**Table of change in volume per atom and distance to the site's neighbours for point defects in crystals that contain tin**

This entry collects 14 point defects in crystals that contain tin. For each one I list the change in volume per atom and distance to the site's neighbours, calculated in the unnamed plane-wave code at the PBEsol level.

<table>
<tr><th>crystal</th><th>crystal structure</th><th>defect</th><th>change in volume (%)</th><th>mean distance to neighbours (Å)</th></tr>
<tr><td>MgSnO3</td><td>R-3</td><td>Cu-doped, cell of 40 atoms</td><td>-0.1</td><td>2.1327</td></tr>
<tr><td>Si2Ge3Sn</td><td>Cm</td><td>B-doped, cell of 36 atoms</td><td>-2.4</td><td>2.1599</td></tr>
<tr><td>Cu2ZnSnSe4</td><td>I-4</td><td>Mn-doped, cell of 32 atoms</td><td>-2.1</td><td>2.3997</td></tr>
<tr><td>SnO2</td><td>rutile</td><td>12.5% P</td><td>13.4</td><td>2.4217</td></tr>
<tr><td>Ba2ZrSnO6</td><td>P4/mmm</td><td>Cl-doped, cell of 40 atoms</td><td>4.4</td><td>2.4748</td></tr>
<tr><td>Ge5Sn</td><td>C2/m</td><td>16.7% As</td><td>-0.6</td><td>2.5205</td></tr>
<tr><td>HfSn3SeS7</td><td>R3m</td><td>Sb-doped, cell of 48 atoms</td><td>-0.2</td><td>2.5973</td></tr>
<tr><td>Ge11Sn5</td><td>Pmm2</td><td>9.09% As</td><td>1.2</td><td>2.6015</td></tr>
<tr><td>BaAu2SnS4</td><td>C222_1</td><td>Bi-doped, cell of 32 atoms</td><td>0.1</td><td>2.6719</td></tr>
<tr><td>Ge5Sn3</td><td>Pm</td><td>8.33% Sb</td><td>0.8</td><td>2.7263</td></tr>
<tr><td>SrSnS3</td><td>Pnma</td><td>Bi-doped, cell of 40 atoms</td><td>0.8</td><td>2.7339</td></tr>
<tr><td>Cs2SnI6</td><td>Fm-3m</td><td>Ta-doped, cell of 36 atoms</td><td>-0.5</td><td>2.7451</td></tr>
<tr><td>CuAg5Sn2</td><td>Pm</td><td>Li-doped, cell of 32 atoms</td><td>-0.5</td><td>2.8938</td></tr>
<tr><td>Sr3SnO</td><td>Pm-3m</td><td>Sb-doped, cell of 35 atoms</td><td>-0.3</td><td>3.6209</td></tr>
</table>

The distance to the site's neighbours of Sb-doped Sr3SnO, 3.6209 Å, is the largest distance to the site's neighbours here, while that of Cu-doped MgSnO3, 2.1327 Å, is the smallest distance to the site's neighbours. I find no clear relation between the change in volume per atom and the distance to the site's neighbours in this table.